For 11 crystals that contain platinum we calculated the volume per atom and density with PET-OMAD-S in UPET, and the results are in the table below.

```
crystal        structure  volume per atom (Å³)  density (g/cm³)
AlCuAgPt          P4/mmm                  14.2            11.47
TiPtSiGe          Pmn2_1                  15.7             9.07
Zn2Pt       antifluorite                  16.9            10.69
Ta3Nb3GaPt            R3                  16.9            13.38
PtSb           NiAs type                  20.6            12.78
Al4CuPt             R-3m                  16.4             6.19
PtTe            P4_2/mmc                  26.3            10.19
NiPdPt2Si4            Pm                  14.1             9.86
HgPt5P            P4/mmm                  15.6            18.36
TiPt               P2_13                  15.6            12.93
AgPt                Pmmn                  15.7            15.98
```

We see no clear connection between the volume per atom and the density here. Density in g/cm³ is 1.6605 times the mean atomic mass in u divided by the volume per atom in Å³. Of all crystals in the table, PtTe has the largest volume per atom (26.3 Å³) and NiPdPt2Si4 the smallest volume per atom (14.1 Å³). A word of caution: some of these crystals exist only on paper, and calculations of this kind can't tell us which ones can be made.